**Computed density of states near the Fermi level, formation energy and lattice parameter a for a set of crystals of space group P-6m2 that contain nitrogen**

Listed below are 8 crystals of space group P-6m2 that contain nitrogen together with their density of states near the Fermi level, formation energy and lattice parameter a, as calculated with rev-vdW-DF2 in CP2K 2026.2.

```
crystal    DOS within 0.2 eV of the Fermi level (states/eV per atom)  formation energy (eV/atom)  a (Å)
ZrTaNb2N4                                                      0.226                       -1.49  3.018
ScNbN2Cl2                                                      0.733                       -1.15  3.392
TaRuN2                                                         0.903                       -0.33  2.936
TaWN2                                                          0.411                       -0.90  2.895
ZnSiN2                                                         0.290                        0.33  3.161
TaMoN2                                                         0.459                       -0.97  2.906
Al2B2SbN3                                                      0.482                        1.92  3.762
ScNbBr2N2                                                      0.756                       -0.96  3.451
```

No clear connection between the lattice parameter a and the formation energy emerges from these data.